Data set of volume per atom and band gap for crystals that contain silver

The volume per atom and band gap given here for 10 crystals that contain silver were obtained by calculation, using GFN1-xTB as implemented in tblite.

```json
[
  {"crystal": "AgI (wurtzite)", "volume per atom (Å³)": 35.981, "band gap (eV)": 2.7},
  {"crystal": "AgCl (wurtzite)", "volume per atom (Å³)": 27.683, "band gap (eV)": 2.7},
  {"crystal": "Cu5AgI6 (Pm)", "volume per atom (Å³)": 30.636, "band gap (eV)": 2.6},
  {"crystal": "CuAgBr2 (P3m1)", "volume per atom (Å³)": 27.705, "band gap (eV)": 2.1},
  {"crystal": "ZnAg6Cl8 (Fm-3m)", "volume per atom (Å³)": 22.454, "band gap (eV)": 2.1},
  {"crystal": "CuAgCl2 (P3m1)", "volume per atom (Å³)": 23.695, "band gap (eV)": 1.7},
  {"crystal": "Ag2IBr (Imm2)", "volume per atom (Å³)": 27.053, "band gap (eV)": 1.5},
  {"crystal": "Ag4BrCl3 (P4/mmm)", "volume per atom (Å³)": 19.901, "band gap (eV)": 0.8},
  {"crystal": "AgW3S3 (P6_3/m)", "volume per atom (Å³)": 16.946, "band gap (eV)": 0.0},
  {"crystal": "Ag2Br3 (R-3c)", "volume per atom (Å³)": 27.312, "band gap (eV)": 0.0}
]
```

As a general tendency, the volume per atom is larger where the band gap is larger. Compare ZnAg6Cl8 with Ag2Br3. Although ZnAg6Cl8 has the larger band gap (2.1 eV, against 0.0 eV for Ag2Br3), its volume per atom of 22.454 Å³ is smaller than the 27.312 Å³ of Ag2Br3. If the table is split into the 3 crystals that contain iodine and the rest, the mean volume per atom is 31.223 Å³ for the first group and 23.671 Å³ for the second. Of all crystals in the table, AgI has the largest volume per atom (35.981 Å³) and AgW3S3 the smallest (16.946 Å³).